A worked example: net spin moment per atom and work function in films that contain manganese

Each row of the table is one of 18 films that contain manganese, and the columns give the net spin moment per atom and work function. These values were obtained by calculation with PBEsol in VASP 6.6.1.

```json
[
  {"crystal": "MnNi(110)", "crystal structure": "CsCl type", "film": "8.1 Å", "net moment per atom (μB)": 2.156, "work function (eV)": 4.69},
  {"crystal": "Mn2AlCo(110)", "crystal structure": "F-43m", "film": "4.0 Å", "net moment per atom (μB)": 2.116, "work function (eV)": 4.29},
  {"crystal": "Mn2FeSn(100)", "crystal structure": "Ama2", "film": "6.3 Å", "net moment per atom (μB)": 2.009, "work function (eV)": 4.50},
  {"crystal": "MnBi(10-10)", "crystal structure": "NiAs type", "film": "14.6 Å", "net moment per atom (μB)": 1.740, "work function (eV)": 4.36},
  {"crystal": "MnGa(110)", "crystal structure": "P4/mmm", "film": "3.8 Å", "net moment per atom (μB)": 1.620, "work function (eV)": 4.51},
  {"crystal": "MnCoNiPd(110)", "crystal structure": "–", "film": "8 Å, Co at the surface", "net moment per atom (μB)": 1.619, "work function (eV)": 4.82},
  {"crystal": "MnAs(100)", "crystal structure": "Pnma", "film": "5.4 Å", "net moment per atom (μB)": 1.409, "work function (eV)": 4.68},
  {"crystal": "Mn2CdSi(110)", "crystal structure": "P4/mmm", "film": "5.8 Å", "net moment per atom (μB)": 1.350, "work function (eV)": 4.41},
  {"crystal": "Mn3CuAs2(100)", "crystal structure": "–", "film": "7 Å, Cu at the surface", "net moment per atom (μB)": 1.320, "work function (eV)": 4.42},
  {"crystal": "MnAl(110)", "crystal structure": "P4/mmm", "film": "3.9 Å", "net moment per atom (μB)": 1.273, "work function (eV)": 4.58},
  {"crystal": "MnAu4(110)", "crystal structure": "I4/m", "film": "13.6 Å", "net moment per atom (μB)": 0.845, "work function (eV)": 4.99},
  {"crystal": "SrMnCuAs2(100)", "crystal structure": "I-4m2", "film": "8.1 Å", "net moment per atom (μB)": 0.800, "work function (eV)": 3.99},
  {"crystal": "VMnAs(100)", "crystal structure": "P4/nmm", "film": "8.9 Å", "net moment per atom (μB)": 0.792, "work function (eV)": 4.32},
  {"crystal": "MnAl2Pt3(110)", "crystal structure": "–", "film": "13 Å, Mn at the surface", "net moment per atom (μB)": 0.706, "work function (eV)": 4.75},
  {"crystal": "MnAl2FeGe2(100)", "crystal structure": "–", "film": "8 Å, Fe at the surface", "net moment per atom (μB)": 0.666, "work function (eV)": 4.60},
  {"crystal": "YMnSi(100)", "crystal structure": "P4/nmm", "film": "5.8 Å", "net moment per atom (μB)": 0.544, "work function (eV)": 3.37},
  {"crystal": "MnW(010)", "crystal structure": "Cmmm", "film": "6.4 Å", "net moment per atom (μB)": 0.544, "work function (eV)": 4.85},
  {"crystal": "MnMo(010)", "crystal structure": "Cmmm", "film": "4.2 Å", "net moment per atom (μB)": 0.532, "work function (eV)": 4.62}
]
```

Knowing the work function of a crystal in this table tells you little about its net spin moment per atom. Scanning the work function column, you will find the largest value for MnAu4(110), at 4.99 eV, and the smallest for YMnSi(100), at 3.37 eV.